Calculated longitudinal speed of sound, shear modulus, Poisson's ratio and density of crystals that contain magnesium

The table lists the longitudinal speed of sound, shear modulus, Poisson's ratio and density of 8 crystals that contain magnesium, all calculated with PBE in the unnamed plane-wave code.

| crystal | structure | longitudinal speed of sound (km/s) | shear modulus (GPa) | Poisson's ratio | density (g/cm³) |
|---|---|---|---|---|---|
| Mg7Zn | P-6m2 | 5.21 | 17.4 | 0.301 | 2.3 |
| Li2MgSb | P4/mmm | 4.73 | 29.7 | 0.175 | 3.4 |
| K2MgSnF6 | C2/m | 4.35 | 17.6 | 0.314 | 3.4 |
| Sr3Mg3N4 | P2/m | 5.62 | 32.2 | 0.294 | 3.5 |
| LaMg | CsCl type | 3.79 | 21.1 | 0.245 | 4.3 |
| Mg2SiSnO6 | R3 | 7.62 | 88.5 | 0.260 | 4.7 |
| MgZnSiGeO6 | R3 | 7.62 | 85.0 | 0.288 | 4.9 |
| Mg3ZnSn2O8 | R-3m | 6.63 | 61.4 | 0.311 | 5.1 |

The shear modulus tended to follow the density. Crystals whose density was higher generally showed a higher shear modulus. One counterexample was Mg3ZnSn2O8, whose density of 5.1 g/cm³ was higher than that of Mg2SiSnO6, at 4.7 g/cm³. Its shear modulus, 61.4 GPa, was nevertheless lower than the 88.5 GPa found for Mg2SiSnO6. A mean density of 4.9 g/cm³ was found for the 3 crystals that contain oxygen, compared with 3.4 g/cm³ for the remaining ones.